**Minimum direct gaps of crystals of space group R-3**

Using Quantum ESPRESSO, I obtained the minimum direct gaps of 14 crystals of space group R-3 at the PBEsol level. These calculated values are listed in the table. The mean atomic mass follows from the formula and does not depend on the calculations.

| crystal | mean atomic mass (u) | minimum direct gap (eV) |
|---|---|---|
| LaMg2TaO6 | 46 | 4.348 |
| LaAlO3 | 43 | 4.193 |
| CaPdF6 | 33 | 2.166 |
| CaTi4P6O24 | 23 | 2.944 |
| InCuC2O6 | 30 | 0.323 |
| SeICl | 80 | 1.220 |
| Ag2WSnO6 | 61 | 1.804 |
| Si3GeO8 | 24 | 2.930 |
| C | 12 | 4.719 |
| CaSnF6 | 34 | 5.679 |
| BaSnF6 | 46 | 5.841 |
| LiMnF3 | 24 | 2.726 |
| GaCuC2O6 | 25 | 0.722 |
| MgSnB2O6 | 26 | 3.905 |

Knowing the mean atomic mass of a crystal here gives no clear indication of its minimum direct gap.